## Calculated defect formation energy, maximum shift of a host atom and outward shift of the neighbours for gallium vacancies in crystals that contain phosphorus

The table below lists the defect formation energy, maximum shift of a host atom and outward shift of the neighbours of 10 gallium vacancies in crystals that contain phosphorus, calculated with PBE in VASP.

| crystal | crystal structure | defect | defect formation energy (eV) | max. shift of a host atom (Å) | mean outward shift of neighbours (Å) |
|---|---|---|---|---|---|
| AlGaIn2P4 | Pmm2 | Ga vacancy, cell of 31 atoms | 4.5 | 0.100 | -0.06 |
| AlGa2In3P6 | P3m1 | Ga vacancy (site 1 of 2), cell of 35 atoms | 4.3 | 0.165 | 0.00 |
| Ga4InP5 | Imm2 | Ga vacancy (site 1 of 2), cell of 29 atoms | 4.2 | 0.280 | -0.16 |
| GaInAsP | R3m | Ga vacancy, cell of 27 atoms | 3.6 | 0.282 | -0.20 |
| Ga3As2P | P3m1 | Ga vacancy (site 6 of 6), cell of 35 atoms | 3.1 | 0.298 | -0.26 |
| Ga4SbAs2P | P3m1 | Ga vacancy (next to 1 As and 3 Sb), cell of 31 atoms | 1.4 | 0.368 | -0.34 |
| Al5Ga3Sb4P4 | R3m | Ga vacancy (site 2 of 3), cell of 47 atoms | 1.6 | 0.427 | -0.35 |
| Ga6Sb2As3P | P3m1 | Ga vacancy (site 2 of 6), cell of 35 atoms | 1.4 | 0.456 | -0.41 |
| Ga3BiP2 | I-4m2 | Ga vacancy (next to 2 Bi and 2 P), cell of 29 atoms | 0.8 | 0.484 | -0.28 |
| Al2Ga4Sb3P3 | P-4m2 | Ga vacancy (site 2 of 2), cell of 23 atoms | 2.4 | 0.893 | -0.35 |

The lowest defect formation energy belongs to the Ga vacancy in Ga3BiP2, at 0.8 eV. The highest belongs to the Ga vacancy in AlGaIn2P4, at 4.5 eV. As a rule, a higher defect formation energy goes with a smaller maximum shift of a host atom in this table, with some exceptions. Compare the Ga vacancy in Al2Ga4Sb3P3 and the Ga vacancy in Ga4SbAs2P: the defect formation energy is higher for the Ga vacancy in Al2Ga4Sb3P3 (2.4 eV, against 1.4 eV), but the maximum shift of a host atom is larger (0.893 Å, against 0.368 Å). The 4 crystals that contain indium have a mean defect formation energy of 4.2 eV, the others one of 1.8 eV.